Calculated values of the band gaps for 11 crystals that contain oxygen are collected in the table. The calculations used PBE in SIESTA 5.4.2. The crystal structures were relaxed beforehand with PBEsol, a different method from the one used for these values. Mean atomic masses come straight from the formula, not from the calculations.

```json
[
  {"crystal": "Lu3AlO6 (Pm)", "mean atomic mass (u)": 64.79, "band gap (eV)": 2.1},
  {"crystal": "LuYO3 (P6_3/mmc)", "mean atomic mass (u)": 62.37, "band gap (eV)": 3.2},
  {"crystal": "BaSrZrPbO6 (F-43m)", "mean atomic mass (u)": 61.94, "band gap (eV)": 2.3},
  {"crystal": "RbLaGe2O6 (P4/mmm)", "mean atomic mass (u)": 46.56, "band gap (eV)": 0.0},
  {"crystal": "La2MnSiO6 (P4/mmm)", "mean atomic mass (u)": 45.68, "band gap (eV)": 0.0},
  {"crystal": "SiSn3O8 (C2/m)", "mean atomic mass (u)": 42.68, "band gap (eV)": 1.2},
  {"crystal": "Mg4Ta2O9 (P-3c1)", "mean atomic mass (u)": 40.21, "band gap (eV)": 4.2},
  {"crystal": "NiO (rock salt)", "mean atomic mass (u)": 37.35, "band gap (eV)": 0.0},
  {"crystal": "MgZnO2 (Cmmm)", "mean atomic mass (u)": 30.42, "band gap (eV)": 2.1},
  {"crystal": "TiO2 (P2_1/c)", "mean atomic mass (u)": 26.62, "band gap (eV)": 2.2},
  {"crystal": "AlPO4 (P3_221)", "mean atomic mass (u)": 20.33, "band gap (eV)": 5.8}
]
```

Comparing the band gap with the mean atomic mass does not reveal any clear pattern here.